A look at volume per atom, Debye temperature, elastic constant C44 and longitudinal speed of sound in crystals that contain tin

None of the values below were measured. The volume per atom, Debye temperature, elastic constant C44 and longitudinal speed of sound of these 15 crystals that contain tin were calculated with MACE-MPA-0 in MACE.

```
crystal        structure  volume per atom (Å³)  elastic Debye temperature (K)  C44 (GPa)  longitudinal speed of sound (km/s)
Cd4SiSnO8          F-43m                  13.3                            330         37                                5.13
Hf2SnPb3O9          P3m1                  14.5                            356         54                                4.79
TiRu2Sn          Heusler                  15.3                            461        126                                6.27
LiSn2SbO6             R3                  12.9                            371         44                                4.87
Ti3Co3Si2Sn        P-62m                  14.2                            448         95                                6.26
Lu2Sn2O7           Fd-3m                  12.5                            509         95                                6.43
SiSn         zinc blende                  27.3                            268         32                                4.84
Sr2RuSnO6          Fm-3m                  13.3                            474         62                                6.24
Cd4SnTeS4            R3m                  23.1                            219         25                                3.80
Mn2AlGaSn2          P4mm                  17.8                            301         41                                4.14
GeSnTeSe             R3m                  28.6                            167         16                                2.84
Ti5SnN8             R-3m                  11.3                            592         63                                7.97
AuPdSn2            P-31m                  22.2                            174         27                                3.30
Si2GeSn            P-4m2                  24.5                            307         36                                5.13
SiGe2Sn            P-4m2                  25.0                            249         28                                4.25
```

Where the volume per atom is larger, the Debye temperature is mostly lower. Not every pair fits. With a volume per atom of 15.3 Å³, TiRu2Sn is ahead of Cd4SiSnO8 at 13.3 Å³, but its Debye temperature of 461 K is higher than the 330 K of Cd4SiSnO8. Looking at volume per atom alone, GeSnTeSe leads with 28.6 Å³, and Ti5SnN8 trails with 11.3 Å³.